**Films that contain selenium and their calculated electron affinity and band gap**

For 10 films that contain selenium, the electron affinity and band gap given in the table were obtained from PBE calculations performed with SIESTA. All calculations were carried out on structures that had been relaxed beforehand using PBEsol.

```
crystal            crystal structure    film  electron affinity (eV)  band gap (eV)
PdPtSe4(010)                  P2_1/c  11.8 Å                    4.40            0.1
Pb3Te2Se(001)                   Immm  13.4 Å                    4.07            0.4
CdCu2GeSe4(100)                I-42m  14.3 Å                    4.79            0.6
Al6SeC3S2(10-10)                P31m   5.2 Å                    3.53            0.8
ZnSe2(110)                      Pa-3   4.4 Å                    4.20            1.0
Pb2TeSe(010)                  Pmc2_1   7.5 Å                    2.65            1.1
Ga2Se3(010)                       Cc  17.5 Å                    3.90            1.4
Pb2SeS(11-20)                   R-3m   4.2 Å                    2.94            1.7
Zn3Hg2SeS4(11-20)                R3m   5.9 Å                    3.75            2.2
Zn2SeS(010)                       Cm   9.7 Å                    3.24            2.5
```

Across the table, the electron affinity generally runs opposite to the band gap: where the band gap is larger, the electron affinity is usually smaller. For Zn3Hg2SeS4(11-20) and Pb2TeSe(010) the tendency does not hold. With 2.2 eV, the band gap of Zn3Hg2SeS4(11-20) is larger than the 1.1 eV of Pb2TeSe(010), yet its electron affinity, 3.75 eV, is larger than 2.65 eV. Averaged over the 3 crystals that contain lead, the electron affinity is 3.22 eV, compared with 3.97 eV for the others.